**Computed minimum optical phonon frequency, bulk modulus and lattice parameter a for a set of crystals of space group R3m that contain tellurium**

The minimum optical phonon frequency, bulk modulus and lattice parameter a given here for 8 crystals of space group R3m that contain tellurium were obtained by calculation, with PBE+D3(BJ) as the method and VASP as the code.

| crystal | min. optical phonon at Γ (cm⁻¹) | bulk modulus (GPa) | a (Å) |
|---|---|---|---|
| AsPTe2Se | 60 | 45.4 | 3.87 |
| SbAsTeSe2 | 52 | 44.3 | 3.99 |
| BiPTe2S | 26 | 42.3 | 4.00 |
| Sc2TeSe2 | 63 | 37.8 | 3.88 |
| InBiTeSe2 | 44 | 37.2 | 4.15 |
| Sc2Te2Se | 60 | 35.5 | 4.00 |
| GaInTe2 | 38 | 25.2 | 4.20 |
| InTe | 32 | 23.8 | 4.32 |

As a broad tendency, the crystals with a higher bulk modulus are the ones with a smaller lattice parameter a, though not in every case. One exception is SbAsTeSe2 compared with Sc2TeSe2. Although the bulk modulus of SbAsTeSe2 is higher, at 44.3 GPa against 37.8 GPa, its lattice parameter a of 3.99 Å is larger than the 3.88 Å of Sc2TeSe2. Of the crystals in the table, AsPTe2Se has the highest bulk modulus, at 45.4 GPa, and InTe the lowest bulk modulus, at 23.8 GPa.